Crystals of space group Cmmm that contain bromine: calculated mean nearest-neighbour distance and density

The table below lists the mean nearest-neighbour distance and density of 10 crystals of space group Cmmm that contain bromine, as calculated with PBEsol in VASP.

```
crystal	mean nearest-neighbour distance (Å)	density (g/cm³)
K6BrCl5	3.2465	2.5
Rb2Ca2BrCl5	2.8603	2.7
Cs2Ca2BrCl5	2.9081	3.2
Rb2Sn2BrCl5	2.9092	3.2
CsAsBr4	2.7662	3.7
Cs2SnPbBr3Cl3	3.0495	4.2
Cs6BrCl5	3.5355	4.2
Cs2Sn2I3Br3	3.1337	4.4
Sr2Br2O	2.7661	4.5
TlBiBr4	2.9021	5.2
```

Sorting the table by mean nearest-neighbour distance does not bring the density into any recognisable order. Of the crystals in the table, TlBiBr4 has the highest density, at 5.2 g/cm³, and K6BrCl5 the lowest density, at 2.5 g/cm³.